## Calculated distance to the site's neighbours and substitution energy of gallium-doped crystals

The following values are calculated, not measured: distance to the site's neighbours and substitution energy for 9 gallium-doped crystals, obtained with PBEsol in the unnamed code.

| crystal | crystal structure | defect | mean distance to neighbours (Å) | substitution energy (eV) |
|---|---|---|---|---|
| LaHg | P4/mmm | Ga-doped, +3% biaxial strain in the (001) plane, cell of 32 atoms | 3.53 | 0.0 |
| Hf2Ge | I4/mcm | Ga-doped, cell of 24 atoms | 2.77 | 0.7 |
| MgHg4Te5 | I-4m2 | Ga-doped, cell of 30 atoms | 2.69 | 0.2 |
| In2Pt | antifluorite | Ga-doped, cell of 24 atoms | 2.67 | 0.1 |
| NiPdSiGe | Pmn2_1 | Ga-doped, cell of 32 atoms | 2.58 | -0.3 |
| ThTc2Si2 | I4/mmm | Ga-doped, +1.6% biaxial strain in the (001) plane, cell of 25 atoms | 2.51 | 1.3 |
| ZnCdSeS | R3m | Ga-doped, cell of 32 atoms | 2.45 | 1.0 |
| Sr4SnO6 | R-3c | Ga-doped, cell of 44 atoms | 2.06 | 1.6 |
| ZrSiO4 | I4_1/a | Ga-doped, cell of 60 atoms | 1.84 | 4.8 |

As a rule, though not without exceptions, a larger distance to the site's neighbours goes together with a lower substitution energy in this table. Compare Ga-doped Hf2Ge with Ga-doped NiPdSiGe. The distance to the site's neighbours is 2.77 Å for Ga-doped Hf2Ge and 2.58 Å for Ga-doped NiPdSiGe, so it is larger for Ga-doped Hf2Ge, yet the substitution energy of Ga-doped Hf2Ge, 0.7 eV, is higher than the -0.3 eV of Ga-doped NiPdSiGe. Of the crystals listed, Ga-doped LaHg has the largest distance to the site's neighbours, at 3.53 Å, while Ga-doped ZrSiO4 has the smallest, at 1.84 Å. The defects are neutral, and their energies refer to atoms exchanged with the pure elements.